Computed density and volume per atom of crystals that contain silicon

The table lists the density and volume per atom of 8 crystals that contain silicon, calculated with PBEsol in VASP 6.6.1. The mean atomic mass is not a result of the calculations but follows from the formula.

| crystal | density (g/cm³) | mean atomic mass (u) | volume per atom (Å³) |
|---|---|---|---|
| HfSi2N4 (I-42d) | 6.700 | 41.53 | 10.29 |
| Ni3Si (Fm-3m) | 8.106 | 51.04 | 10.46 |
| In3Si6N11 (P4bm) | 4.769 | 33.35 | 11.61 |
| SiSn2C5 (P3m1) | 5.543 | 40.70 | 12.19 |
| TaWMo2Si8 (Pmmm) | 7.961 | 65.11 | 13.58 |
| NiPdIr2Si4 (Pm) | 10.003 | 82.74 | 13.73 |
| Pd6Si2Ge (P3) | 9.980 | 85.26 | 14.19 |
| Tl6SiGeF14 (Cmmm) | 7.227 | 72.41 | 16.64 |

The volume per atom peaks at 16.64 Å³ for Tl6SiGeF14 and bottoms out at 10.29 Å³ for HfSi2N4. The table shows a tendency for the volume per atom to increase with the mean atomic mass. Compare HfSi2N4 with In3Si6N11: HfSi2N4 has the higher mean atomic mass (41.53 u versus 33.35 u) but the smaller volume per atom (10.29 Å³ versus 11.61 Å³). Likewise, Ni3Si shows a higher mean atomic mass than SiSn2C5 (51.04 u versus 40.70 u) and still has a volume per atom (10.46 Å³) that is smaller than that of SiSn2C5 (12.19 Å³).